Maximum gap near the Fermi level, distance to the site's neighbours and change in volume per atom of point defects in crystals that contain tungsten, calculated

We calculated maximum gap near the Fermi level, distance to the site's neighbours and change in volume per atom for 8 point defects in crystals that contain tungsten. The runs used r2SCAN+D3(BJ)-ATM in the unnamed code. Results are in the table.

| crystal | crystal structure | defect | max. gap near the Fermi level (eV) | mean distance to neighbours (Å) | change in volume (%) |
|---|---|---|---|---|---|
| MgWO4 | P2/c | In-doped, cell of 24 atoms | 3.64 | 2.1576 | 2.96 |
| HfW2O8 | P-3m1 | Mo-doped, cell of 33 atoms | 4.11 | 1.7642 | -0.10 |
| WMo3SeS7 | P3m1 | Cl-doped, cell of 48 atoms | 0.74 | 2.5220 | -0.11 |
| WMo3S8 | Cm | Ta-doped, cell of 48 atoms | 0.65 | 2.4376 | -0.26 |
| ZnWO4 | P2/c | Ti-doped, cell of 24 atoms | 3.05 | 1.9757 | -0.65 |
| W2SeS3 | P3m1 | P-doped, cell of 24 atoms | 0.85 | 2.4188 | -0.90 |
| WMoS4 | P-6m2 | 11.1% Sc, −0.5% biaxial strain in the (0001) plane | 1.06 | 2.4739 | -0.94 |
| CaWO4 | I4_1/a | Lu-doped, cell of 24 atoms | 3.77 | 2.3217 | -2.66 |

- Sorting by maximum gap near the Fermi level roughly reverses the order by distance to the site's neighbours. A larger maximum gap near the Fermi level mostly means a smaller distance to the site's neighbours.
- The trend fails for Lu-doped CaWO4 and Ti-doped ZnWO4. Of the two, Lu-doped CaWO4 has the larger maximum gap near the Fermi level, at 3.77 eV against 3.05 eV. Yet its distance to the site's neighbours of 2.3217 Å is larger than the 1.9757 Å of Ti-doped ZnWO4.
- For crystals that contain sulfur (4 of them), the average distance to the site's neighbours is 2.4631 Å. For the others it is 2.0548 Å.